**Elastic constant C11, density and volume per atom for a set of crystals that contain zinc**

For 7 crystals that contain zinc, the table gives the elastic constant C11, density and volume per atom. The calculations used PBE as implemented in the unnamed plane-wave code.

```
crystal        structure  C11 (GPa)  density (g/cm³)  volume per atom (Å³)
Cs2ZnMoF6          Fm-3m      19.43            3.752                23.951
ZnCdTe2              R3m      62.65            5.480                32.803
Zn3Hg3TeSe3S2       P31m      70.53            6.375                26.626
Mg3ZnSe3S            R3m      80.68            3.368                25.099
ZnSnP2             I-42d      99.17            4.395                23.239
ScZn4InO7       P6_3/mmc     211.30            5.328                12.784
Zn2AlGaIn2O8         R3m     238.49            5.851                11.862
```

In general, a higher elastic constant C11 goes with a smaller volume per atom, with some exceptions. The tendency does not hold for Zn3Hg3TeSe3S2 and Cs2ZnMoF6. Although the elastic constant C11 of Zn3Hg3TeSe3S2 is higher (70.53 GPa against 19.43 GPa), its volume per atom is larger (26.626 Å³ against 23.951 Å³). The elastic constant C11 ranges from 19.43 GPa for Cs2ZnMoF6 to 238.49 GPa for Zn2AlGaIn2O8.

With PBE, calculated volumes are usually slightly too large, which makes the densities slightly too low.